Results for films with (100) faces: electron affinity, ionisation energy and mean nearest-neighbour distance

This table contains calculated values of electron affinity, ionisation energy and mean nearest-neighbour distance for 9 films with (100) faces. The calculations used PBEsol and were carried out in Quantum ESPRESSO.

| crystal | crystal structure | film | electron affinity (eV) | ionisation energy (eV) | mean nearest-neighbour distance (Å) |
|---|---|---|---|---|---|
| TiSiO4(100) | C2/m | 8.9 Å | 4.4 | 5.82 | 1.7848 |
| LiTaO3(100) | Cmcm | 6.6 Å | 3.6 | 7.90 | 1.8755 |
| HfMoO5(100) | Pmn2_1 | 5.7 Å | 4.5 | 6.87 | 1.8260 |
| Al3In2As5(100) | I-4m2 | 6.2 Å | 5.0 | 5.07 | 2.5006 |
| BaBiBrO2(100) | I4mm | 6.1 Å | 3.2 | 4.73 | 2.4225 |
| GaInO3(100) | C2/m | 12.7 Å | 4.9 | 6.74 | 1.9077 |
| GeTe(100) | – | 12 Å, Ge at the surface | 3.8 | 4.22 | 2.7508 |
| BaSrZr2O6(100) | I-42m | 8.7 Å | 2.2 | 5.82 | 2.1301 |
| SrBrF(100) | P4/nmm | 6.3 Å | 1.6 | 5.51 | 2.6530 |

A higher ionisation energy is mostly accompanied by a smaller mean nearest-neighbour distance. LiTaO3(100) and TiSiO4(100) deviate from this tendency. LiTaO3(100) has the higher ionisation energy of the two (7.90 eV against 5.82 eV), yet its mean nearest-neighbour distance is larger than that of TiSiO4(100) (1.8755 Å against 1.7848 Å). Mean nearest-neighbour distance ranges from 1.7848 Å for TiSiO4(100) to 2.7508 Å for GeTe(100).